Calculated density of states near the Fermi level, mean nearest-neighbour distance and formation energy for crystals of space group P-6m2

This entry collects the density of states near the Fermi level, mean nearest-neighbour distance and formation energy of 9 crystals of space group P-6m2. All values come from PBE+D3(BJ) calculations run in GPAW.

| crystal | DOS within 0.2 eV of the Fermi level (states/eV per atom) | mean nearest-neighbour distance (Å) | formation energy (eV/atom) |
|---|---|---|---|
| TaSbAs2I2 | 0.746 | 2.8901 | −0.09 |
| SnTeS | 0.425 | 2.8524 | −0.11 |
| ScIn2BiP2 | 0.596 | 2.7054 | 0.11 |
| TaWTe2Se2 | 0.832 | 2.6684 | −0.38 |
| TiMoSe4 | 0.228 | 2.5391 | −0.82 |
| TaNbSe2S2 | 0.858 | 2.5316 | −0.99 |
| ReWSe4 | 0.559 | 2.5291 | −0.32 |
| NbAsS4 | 0.669 | 2.4914 | −0.50 |
| NbWO4 | 0.432 | 2.0558 | −2.06 |

- Crystals with a higher formation energy tend to have a larger mean nearest-neighbour distance as well, though the trend is not strict.
- Compare ReWSe4 with TiMoSe4. The former has the higher formation energy, −0.32 eV/atom against −0.82 eV/atom, but its mean nearest-neighbour distance is smaller, 2.5291 Å against 2.5391 Å.
- No crystal here exceeds TaSbAs2I2 in mean nearest-neighbour distance, and none falls below NbWO4, whose value of 2.0558 Å compares with 2.8901 Å for TaSbAs2I2.